Listed are 12 point defects in crystals that contain nitrogen. For each, distance to the site's neighbours and change in volume per atom were calculated with PET-MAD-S 1.6+D3(BJ), using UPET.

```
crystal     crystal structure                      defect  mean distance to neighbours (Å)  change in volume (%)
Ge3N4                  P6_3/m                     6.25% S                             2.23                  4.08
InN               zinc blende  Si-doped, cell of 32 atoms                             2.43                  3.95
Al2InN3                Cmc2_1  Sn-doped, cell of 24 atoms                             2.05                  3.18
Al2Ga3InN6                 Pm  Sc-doped, cell of 24 atoms                             2.06                  2.79
Al3Ga4P3N4                 Cm                       25% C                             1.96                  1.06
Ga3InN4                  P3m1                     6.25% O                             2.11                  0.54
AlGa5P2N4                  Cm                     8.33% C                             1.98                  0.24
SiGe5N8                    Pm                     6.25% O                             1.88                  0.14
Y2ScInN4                  R3m                     6.25% O                             2.40                  0.05
Y2ScGaN4                 R-3m  Al-doped, cell of 32 atoms                             2.19                 -0.94
Sc3AlN4                I4/mmm  Ti-doped, cell of 32 atoms                             2.15                 -1.04
Ga2In5N7                  R3m                      20% Ge                             1.99                 -3.13
```

In this table, change in volume per atom does not follow distance to the site's neighbours in any clear way. The 3 crystals that contain scandium have a mean distance to the site's neighbours of 2.25 Å. For the others, the mean is 2.08 Å.